## Exercise: comparing density of states near the Fermi level and work function across films that contain silicon

The table below lists the density of states near the Fermi level and work function of 13 films that contain silicon, all calculated with PBEsol in VASP.

| crystal | crystal structure | film | DOS within 0.2 eV of the Fermi level (states/eV per atom) | work function (eV) |
|---|---|---|---|---|
| CoPtSi2(001) | P2_1 | 14.1 Å | 0.34 | 5.0 |
| Si3Ge2C(11-20) | P3m1 | 5.4 Å | 0.40 | 4.9 |
| CoNi2RuSi8(100) | – | 8 Å, Ru at the surface | 0.45 | 5.0 |
| WMoSi4(100) | Cmmm | 9.0 Å | 0.45 | 4.4 |
| MoSiC2(11-20) | P6_3mc | 7.7 Å | 0.51 | 4.7 |
| RuSi(110) | CsCl type | 6.2 Å | 0.52 | 5.0 |
| Si2As3P5(11-20) | – | 9 Å, Si at the surface | 0.53 | 5.0 |
| TiReSi(10-10) | P-62m | 13.7 Å | 0.57 | 4.6 |
| Ni8Si2GeSn(010) | – | 10 Å, Sn at the surface | 0.63 | 4.5 |
| TiVSi2Ge2(110) | F222 | 10.3 Å | 0.67 | 4.2 |
| TaWSi4(0001) | – | 9 Å, Ta at the surface | 0.68 | 3.9 |
| TaSiGe(0001) | P3_212 | 8.9 Å | 0.70 | 4.3 |
| Ta2V3Si(10-10) | P6_3/mmc | 8.4 Å | 1.06 | 4.4 |

Comparing the columns, crystals with a larger work function mostly have a lower density of states near the Fermi level. An exception appears with Si2As3P5(11-20) and WMoSi4(100). Although Si2As3P5(11-20) has the larger work function (5.0 eV against 4.4 eV), its density of states near the Fermi level of 0.53 states/eV per atom is higher than the 0.45 states/eV per atom of WMoSi4(100). The density of states near the Fermi level ranges from 0.34 states/eV per atom for CoPtSi2(001) up to 1.06 states/eV per atom for Ta2V3Si(10-10).